Calculated distance to the site's neighbours and change in volume per atom of phosphorus-doped crystals

Each of the 9 phosphorus-doped crystals below is given with its distance to the site's neighbours and change in volume per atom. These were calculated with PBE+D3(BJ) in VASP 6.6.1.

| crystal | crystal structure | defect | mean distance to neighbours (Å) | change in volume (%) |
|---|---|---|---|---|
| Sb2TeSe2 | R-3m | P-doped, cell of 35 atoms | 2.877 | −2.219 |
| ZrSnS4 | P3m1 | P-doped, cell of 24 atoms | 2.626 | −0.495 |
| ZrHf3Se8 | P2/m | P-doped, cell of 24 atoms | 2.551 | −1.934 |
| TaMoS4 | P-3m1 | P-doped, cell of 36 atoms | 2.456 | −0.218 |
| W3MoTe4Se4 | P3m1 | P-doped, cell of 36 atoms | 2.428 | −1.047 |
| PtSe2 | CdI2 type | P-doped, cell of 27 atoms | 2.415 | −1.147 |
| Ga4Te3S | P3m1 | P-doped, cell of 32 atoms | 2.415 | −1.443 |
| GaIn3Se3S | P3m1 | P-doped, −1.5% biaxial strain in the (0001) plane, cell of 32 atoms | 2.353 | −1.835 |
| Se | P3_221 | P-doped, cell of 27 atoms | 2.318 | −3.110 |

Of these crystals, P-doped Sb2TeSe2 has the largest distance to the site's neighbours, at 2.877 Å. P-doped Se has the smallest distance to the site's neighbours, at 2.318 Å. Sorting these crystals by change in volume per atom gives no clear order in distance to the site's neighbours.